### Calculated density and lattice parameter a for crystals of space group Pmm2 that contain iodine

Here are density and lattice parameter a for 9 crystals of space group Pmm2 that contain iodine. All values come from PBE+D3(BJ) calculations run in CP2K. These results don't settle whether each crystal can be made. Some of them exist only on paper.

```
crystal	density (g/cm³)	a (Å)
CuAuICl	7.37	3.9281
AgAuICl	7.52	4.0391
ZnPbAsI	5.76	4.2237
SrPbPI	4.33	4.2607
CaZnAsI	3.73	4.3061
SrPbAsI	4.53	4.3492
SrZnAsI	3.91	4.3625
BaZnAsI	4.43	4.3959
SrCaPI	2.86	4.6619
```

SrCaPI comes out with the largest lattice parameter a, 4.6619 Å. The smallest lattice parameter a belongs to CuAuICl, at 3.9281 Å. In most cases the crystal with the higher density has the smaller lattice parameter a.

Not every pair follows it. For BaZnAsI the density is 4.43 g/cm³ and for CaZnAsI it is 3.73 g/cm³, but the lattice parameter a of BaZnAsI (4.3959 Å) is larger than that of CaZnAsI (4.3061 Å). Likewise for SrPbAsI and SrPbPI: with 4.53 g/cm³ against 4.33 g/cm³, SrPbAsI has the higher density, yet SrPbAsI is the one whose lattice parameter a is larger (4.3492 Å vs. 4.2607 Å).